## Films that contain hafnium: ionisation energy, minimum direct gap and electron affinity

The table below lists the ionisation energy, minimum direct gap and electron affinity of 15 films that contain hafnium, as calculated with PBEsol in VASP 6.6.1.

| crystal | crystal structure | film | ionisation energy (eV) | minimum direct gap (eV) | electron affinity (eV) |
|---|---|---|---|---|---|
| Hf2Ti2TeO7(100) | – | 12 Å, Te at the surface | 5.145 | 0.50 | 4.6 |
| Hf3Se2O4(100) | – | 8 Å, Se at the surface | 5.676 | 0.77 | 4.9 |
| Hf3Sn3S10O2(110) | – | 8 Å, O at the surface | 5.913 | 0.79 | 5.1 |
| ZrHfS4(010) | P2_1/c | 12.5 Å | 6.423 | 0.93 | 5.5 |
| HfMoN2O2(001) | C2/m | 13.0 Å | 7.054 | 1.31 | 5.7 |
| HfTiSeO3(001) | – | 7 Å, Se at the surface | 6.052 | 1.44 | 4.7 |
| HfO2(010) | – | 8 Å, Hf at the surface | 3.724 | 1.96 | 1.8 |
| Hf2TiO6(010) | – | 8 Å, Ti at the surface | 4.849 | 2.31 | 2.5 |
| Cs2HfS3(010) | P2_1/m | 3.9 Å | 4.609 | 2.44 | 2.2 |
| Li2HfO3(010) | C2/c | 13.4 Å | 5.501 | 3.13 | 2.4 |
| BaLa2HfO6(001) | – | 9 Å, La at the surface | 4.020 | 3.19 | 1.0 |
| Y2HfO5(001) | Cmcm | 16.1 Å | 4.374 | 3.29 | 1.2 |
| ZrHfO4(010) | Pc | 5.0 Å | 7.251 | 3.54 | 3.8 |
| Cs2HfCl6(111) | Fm-3m | 17.9 Å | 6.800 | 4.18 | 2.6 |
| CaHfO2F2(11-20) | R3m | 3.7 Å | 5.881 | 4.37 | 1.6 |

The electron affinity is largest for HfMoN2O2(001), with 5.7 eV, and smallest for BaLa2HfO6(001), with 1.0 eV. A larger electron affinity is usually accompanied by a higher ionisation energy in this table. Not every pair follows the trend. Hf3Se2O4(100), whose electron affinity is larger than that of Cs2HfCl6(111) (4.9 eV versus 2.6 eV), has an ionisation energy of 5.676 eV, which is lower than the 6.800 eV found for Cs2HfCl6(111). Hf3Sn3S10O2(110) and ZrHfO4(010) also run against the tendency: the electron affinity is larger for Hf3Sn3S10O2(110), at 5.1 eV compared with 3.8 eV, while the ionisation energy of Hf3Sn3S10O2(110), 5.913 eV, is lower than that of ZrHfO4(010), 7.251 eV.